For 14 crystals of space group R-3m that contain gold, the Debye temperature and elastic constant C13 were calculated with PET-OMat-S in UPET, and the results are collected below.

```
crystal	elastic Debye temperature (K)	C13 (GPa)
AlFeAu2O4	411.9	58
AlGaAu2O4	375.6	86
GaAuO2	339.5	92
Ni3Au	316.5	116
AlInAu2O4	299.0	98
Cu6Au	276.9	98
AuPO2	268.5	114
NiAuS2	243.4	71
AuAsO2	222.2	101
Zr2FeAu3	221.2	111
AuIrSe2	199.8	71
GaAuTe2	192.7	44
HfAu3	160.2	117
AgAu4	104.1	112
```

The Debye temperature does not follow the elastic constant C13 in any clear way here. Averaged over the 3 crystals that contain aluminium, the Debye temperature comes to 362.2 K. For the remaining crystals the mean is 231.4 K.